**Calculated band gap and energy above the bulk of single layers that contain oxygen**

Using Quantum ESPRESSO with rev-vdW-DF2, I calculated the band gap and energy above the bulk of 8 single layers that contain oxygen, and these are the values.

| crystal | band gap (eV) | energy above the bulk (J/m²) |
|---|---|---|
| TaMoO4 | 0.000 | 0.3 |
| CdPbO2 | 1.359 | 0.3 |
| ReWO6 | 0.000 | 0.4 |
| GeSn3O4 | 2.737 | 0.4 |
| CuPbO2 | 0.000 | 0.5 |
| CoSO | 0.000 | 0.6 |
| MgSn3O4 | 0.959 | 0.6 |
| AlGaO3 | 1.502 | 0.6 |

There is no clear pattern connecting the band gap with the energy above the bulk in these data.